Young's modulus, refractive index at 589 nm and extinction coefficient at 589 nm across crystals that contain magnesium

Calculated Young's modulus, refractive index at 589 nm and extinction coefficient at 589 nm for 6 crystals that contain magnesium. Method: PBEsol. Code: VASP 6.6.1.

| crystal | Young's modulus (GPa) | refractive index at 589 nm | extinction coefficient at 589 nm |
|---|---|---|---|
| Mg2HgAs2 (P3m1) | 53 | 4.641 | 2.2 |
| MgSe (rock salt) | 109 | 2.921 | 0.0 |
| CaMg2PN (P4/mmm) | 165 | 3.602 | 0.7 |
| MgAs4 (P2_1/c) | 68 | 4.327 | 1.5 |
| MgO (rock salt) | 303 | 1.810 | 0.0 |
| Mg4SeO3 (Pm-3m) | 190 | 2.182 | 0.0 |

Where the Young's modulus is higher, the refractive index at 589 nm is mostly lower. Compare CaMg2PN and MgSe. CaMg2PN has the higher Young's modulus, 165 GPa against 109 GPa. But its refractive index at 589 nm is higher, 3.602 against 2.921. Largest value of Young's modulus is for MgO (303 GPa). Smallest is for Mg2HgAs2 (53 GPa).